Calculated formation energy, volume per atom and net spin moment per atom outside the frozen 4f shells are tabulated for 7 crystals that contain iron. Calculations were done with PBE in VASP 6.6.1. Mean atomic masses are taken from the formulas, not from the calculations.

```
crystal	formation energy (eV/atom)	volume per atom (Å³)	net moment per atom, without frozen 4f (μB)	mean atomic mass (u)
Tm2FeSi2 (C2/m)	-0.73	18.22	0.0	90.0
ErFe4As12 (Im-3)	-0.34	16.99	0.1	75.9
ErFeSi (Pnma)	-0.59	16.28	0.1	83.7
Ho3Al2Fe6 (Im-3m)	-0.20	16.41	0.9	80.3
TbFe6Ge2Sn4 (P6/mmm)	-0.18	16.36	1.0	85.7
Ho2Fe17C3 (R-3m)	-0.09	12.10	1.6	59.8
Sm2Fe15Co2 (Cm)	-0.01	13.67	2.0	66.1
```

Where the net spin moment per atom outside the frozen 4f shells is larger, the formation energy is usually higher as well. The largest net spin moment per atom outside the frozen 4f shells is found for Sm2Fe15Co2 (2.0 μB), the smallest for Tm2FeSi2 (0.0 μB).